**The densities of states near the Fermi level of crystals of space group I4/mmm**

For 7 crystals of space group I4/mmm, the densities of states near the Fermi level come from calculations with PBE in CP2K 2026.2. The table collects them. These calculations start from structures relaxed with a different method, PBE+D3(BJ). The mean atomic mass comes from the formula, not from the calculations.

```
crystal,mean atomic mass (u),DOS within 0.2 eV of the Fermi level (states/eV per atom)
CrN,33.0,0.64
WN,98.9,0.40
MoN,55.0,0.47
WP2,81.9,0.54
AlPd4RuI2,100.9,0.83
WGe2,109.7,0.28
WSi2,80.0,0.09
```

- Here the mean atomic mass and the density of states near the Fermi level seem unrelated. Neither tracks the other in a clear way.
- The series CrN 0.64 states/eV per atom, MoN 0.47 states/eV per atom, WN 0.40 states/eV per atom replaces one element by the next one down its group. The density of states near the Fermi level decreases at every step.
- The 4 crystals that contain tungsten have a mean density of states near the Fermi level of 0.33 states/eV per atom. The others have a mean of 0.65 states/eV per atom.
- Of all crystals in the table, AlPd4RuI2 has the highest density of states near the Fermi level and WSi2 the lowest.